# Calculated mean nearest-neighbour distance and surface energy, films that contain lithium

This table holds mean nearest-neighbour distance and surface energy of 10 films that contain lithium. None of it is measured. I calculated everything with PET-OMat-S in UPET.

```
crystal          crystal structure    film  mean nearest-neighbour distance (Å)  surface energy (J/m²)
Li3Al2GaO6(010)               C2/m   4.3 Å                                 1.87                  2.011
LiNiO2(100)                   C2/m   7.1 Å                                 1.90                  1.205
LiFeAs(100)                 P4/nmm   7.6 Å                                 2.44                  1.064
LiLa2RuO6(010)              P2_1/c   5.8 Å                                 1.99                  1.054
LiAl(110)                    Fd-3m  11.2 Å                                 2.72                  0.719
LiCoPO4(100)                   I-4  11.9 Å                                 1.66                  0.622
Na2LiNi3O6(001)                P-1  12.4 Å                                 1.99                  0.578
Li3Sb(110)                   Fm-3m  13.9 Å                                 2.74                  0.538
Li2SnPb(110)               Heusler   7.4 Å                                 3.01                  0.491
LiGe(001)                 I4_1/amd   5.7 Å                                 2.76                  0.416
```

A larger mean nearest-neighbour distance tends to go with a lower surface energy, though not in every case. One exception: LiFeAs(100) has a larger mean nearest-neighbour distance than LiCoPO4(100), 2.44 Å against 1.66 Å, but its surface energy is higher, 1.064 J/m² against 0.622 J/m². A further case is LiAl(110) and Na2LiNi3O6(001). LiAl(110) has a larger mean nearest-neighbour distance than Na2LiNi3O6(001) (2.72 Å vs. 1.99 Å), while its surface energy is higher (0.719 J/m² vs. 0.578 J/m²).